**Calculation of density of states near the Fermi level, work function and surface energy for films that contain gold**

The table lists the density of states near the Fermi level, work function and surface energy of 10 films that contain gold, as calculated with LDA in VASP.

```json
[
  {"crystal": "Au2PtIr(11-20)", "crystal structure": "P-6m2", "film": "5.5 Å", "DOS within 0.2 eV of the Fermi level (states/eV per atom)": 1.025, "work function (eV)": 5.582, "surface energy (J/m²)": 1.9},
  {"crystal": "InAu3(100)", "crystal structure": "Pmmn", "film": "7.0 Å", "DOS within 0.2 eV of the Fermi level (states/eV per atom)": 0.428, "work function (eV)": 5.141, "surface energy (J/m²)": 1.0},
  {"crystal": "Cu4Au(10-11)", "crystal structure": "R-3m", "film": "9.2 Å", "DOS within 0.2 eV of the Fermi level (states/eV per atom)": 0.297, "work function (eV)": 5.100, "surface energy (J/m²)": 1.5},
  {"crystal": "AlAu2(110)", "crystal structure": "I4/mmm", "film": "9.4 Å", "DOS within 0.2 eV of the Fermi level (states/eV per atom)": 0.254, "work function (eV)": 4.992, "surface energy (J/m²)": 1.0},
  {"crystal": "Al3CoAu(11-20)", "crystal structure": "P3m1", "film": "8.2 Å", "DOS within 0.2 eV of the Fermi level (states/eV per atom)": 0.404, "work function (eV)": 4.858, "surface energy (J/m²)": 1.7},
  {"crystal": "CuAuSn2(010)", "crystal structure": "Pnnm", "film": "10.8 Å", "DOS within 0.2 eV of the Fermi level (states/eV per atom)": 0.417, "work function (eV)": 4.640, "surface energy (J/m²)": 0.9},
  {"crystal": "AgAu2Sn(11-20)", "crystal structure": "P-6m2", "film": "8.3 Å", "DOS within 0.2 eV of the Fermi level (states/eV per atom)": 0.319, "work function (eV)": 4.623, "surface energy (J/m²)": 0.7},
  {"crystal": "AgAuSn2(10-10)", "crystal structure": "P-3m1", "film": "11.2 Å", "DOS within 0.2 eV of the Fermi level (states/eV per atom)": 0.495, "work function (eV)": 4.560, "surface energy (J/m²)": 0.8},
  {"crystal": "LuAuGe(11-20)", "crystal structure": "P6_3mc", "film": "4.3 Å", "DOS within 0.2 eV of the Fermi level (states/eV per atom)": 0.442, "work function (eV)": 4.507, "surface energy (J/m²)": 1.5},
  {"crystal": "NiAuSn8(010)", "crystal structure": "C222", "film": "17.1 Å", "DOS within 0.2 eV of the Fermi level (states/eV per atom)": 0.440, "work function (eV)": 4.308, "surface energy (J/m²)": 0.5}
]
```

The density of states near the Fermi level ranges from 0.254 states/eV per atom for AlAu2(110) to 1.025 states/eV per atom for Au2PtIr(11-20). The density of states near the Fermi level does not follow the work function in any clear way here.